The table below lists the density of states near the Fermi level, Poisson's ratio and longitudinal speed of sound of 6 crystals of the CsCl type that contain magnesium, which we calculate with PBE in VASP.

| crystal | DOS within 0.2 eV of the Fermi level (states/eV per atom) | Poisson's ratio | longitudinal speed of sound (km/s) |
|---|---|---|---|
| MgAu | 0.3 | 0.34 | 3.5 |
| SrMg | 0.9 | 0.25 | 3.7 |
| MgAg | 0.3 | 0.31 | 4.2 |
| YMg | 1.3 | 0.28 | 4.5 |
| MgSc | 1.2 | 0.25 | 6.0 |
| LiMg | 0.4 | 0.23 | 6.1 |

- The longitudinal speed of sound is highest for LiMg, at 6.1 km/s, and lowest for MgAu, at 3.5 km/s.
- In most cases, a crystal with a higher Poisson's ratio has a lower longitudinal speed of sound.
- Compared with SrMg, YMg has a higher Poisson's ratio, 0.28 against 0.25, but a longitudinal speed of sound that is higher, 4.5 km/s against 3.7 km/s.